Computed density and volume per atom of crystals that contain antimony

This table gives computed density and volume per atom for 20 crystals that contain antimony. The calculations used PBE as implemented in the unnamed plane-wave code. Unlike the other columns, the mean atomic mass comes from the formula.

```
crystal     structure  density (g/cm³)  volume per atom (Å³)  mean atomic mass (u)
BiSb2Se        P6/mmm              7.6                 28.95                 132.9
BaMgSbF        P4/nmm              4.7                 26.51                  75.6
GaSb        rock salt              6.5                 24.37                  95.7
B2SbI3          P-6m2              4.9                 29.44                  87.3
GaSb2           Pn-3m              4.9                 35.14                 104.4
SbTe2O         P6/mmm              5.9                 27.42                  98.2
AlGa3Sb2       P6/mmm              3.8                 35.22                  79.9
La2SbAs3       P6/mmm              3.7                 46.86                 104.1
SnSb        rock salt              6.7                 29.59                 120.2
Be2SbP3          Cmm2              2.4                 26.66                  38.8
InSbTe3        P6/mmm              5.1                 40.50                 123.9
CdSiSb2         P-4m2              5.0                 31.78                  96.0
In3Sb2As       P6_3mc              5.4                 34.17                 110.5
GaSb2          I4/mmm              6.7                 25.91                 104.4
ScAl2Sb2As     P6/mmm              5.0                 23.31                  69.6
ScSb3S          Pm-3m              4.6                 31.79                  88.5
ScInSbP3        P-6m2              4.3                 24.04                  62.4
MgSb7           F-43m              5.1                 35.74                 109.6
CsSb2          P4/nmm              4.7                 44.45                 125.5
Al4BSbP2        P-42m              3.0                 20.95                  37.8
```

BiSb2Se has the highest density in the table, at 7.6 g/cm³. Be2SbP3 has the lowest, at 2.4 g/cm³. In most cases, the crystals with a higher mean atomic mass also have a higher density. An exception appears for CsSb2 and GaSb. Their mean atomic masses are 125.5 u and 95.7 u, so the mean atomic mass of CsSb2 is higher. Their densities are 4.7 g/cm³ and 6.5 g/cm³, so the density of CsSb2 is lower. Although its atoms are heavier, CsSb2 is less dense than GaSb. Its atoms take up more room, at 44.45 Å³ against 24.37 Å³ per atom. Density equals mean atomic mass over volume per atom. The larger volume of CsSb2 fully accounts for its lower density. The trend likewise fails for La2SbAs3 and ScAl2Sb2As. With 104.1 u against 69.6 u, La2SbAs3 has the higher mean atomic mass. The density of La2SbAs3 (3.7 g/cm³) is still lower than that of ScAl2Sb2As (5.0 g/cm³). La2SbAs3 is less dense than ScAl2Sb2As despite its heavier atoms. The reason is the volume per atom, which is 46.86 Å³ for La2SbAs3 and 23.31 Å³ for ScAl2Sb2As. Since density is the mean atomic mass divided by this volume, the extra room outweighs the extra mass. Consider La2SbAs3 and GaSb2 (I4/mmm). Their mean atomic masses are close (104.1 u and 104.4 u). Their densities are clearly different (3.7 g/cm³ and 6.7 g/cm³). For the 3 crystals that contain phosphorus, the density averages 3.2 g/cm³. For the others, it averages 5.3 g/cm³.